The values of extinction coefficients at 193 nm below were calculated, not measured. They cover 13 crystals that contain tin and were obtained with PBEsol in GPAW. The mean atomic mass column is derived from the formula alone.

| crystal | structure | extinction coefficient at 193 nm | mean atomic mass (u) |
|---|---|---|---|
| ZnBeSn2As4 | I-42m | 2.37 | 76.44 |
| Cu2ZnSnS4 | Ama2 | 2.13 | 54.93 |
| SnTe | rock salt | 2.13 | 123.16 |
| MgSn2SeS2 | I4/mmm | 2.12 | 67.47 |
| Sn2PN3 | P2_1 | 2.09 | 51.74 |
| AgAuSn8 | C222 | 2.05 | 125.45 |
| ZnIn2SnSb4 | Amm2 | 2.05 | 112.60 |
| Ag2HgSnSe2S2 | Fmm2 | 1.89 | 94.64 |
| Cu2HgSnS4 | I-4 | 1.84 | 71.83 |
| Au5Sn | R32 | 1.77 | 183.93 |
| SnSe | rock salt | 1.53 | 98.84 |
| TiSnF6 | Fm-3m | 0.92 | 35.07 |
| SrSnO3 | I4/mcm | 0.72 | 50.87 |

ZnBeSn2As4 has the highest extinction coefficient at 193 nm in the table, at 2.37. SrSnO3 has the lowest, at 0.72. In these data, the extinction coefficient at 193 nm does not follow the mean atomic mass in any clear way. The 3 crystals that contain zinc have a mean extinction coefficient at 193 nm of 2.18. The others average 1.71.